**Crystals of space group P3m1: minimum direct gap and bulk modulus**

Calculated quantities: minimum direct gap and bulk modulus. Set: 8 crystals of space group P3m1. Method: optB88-vdW. Program: CP2K 2026.2.

```
crystal    minimum direct gap (eV)  bulk modulus (GPa)
SrIBr                          3.9                  14
Sn3Se5S                        0.5                  32
ZrSeS                          1.2                  37
Zn3HgSeS3                      0.6                  61
BaZrS3                         1.4                  63
Al3BAs2P2                      0.6                  82
YAlInN3                        1.9                 174
YScAlN3                        1.5                 190
```

Bulk modulus ranges from 14 GPa for SrIBr to 190 GPa for YScAlN3. From these data, no systematic connection between bulk modulus and minimum direct gap can be stated.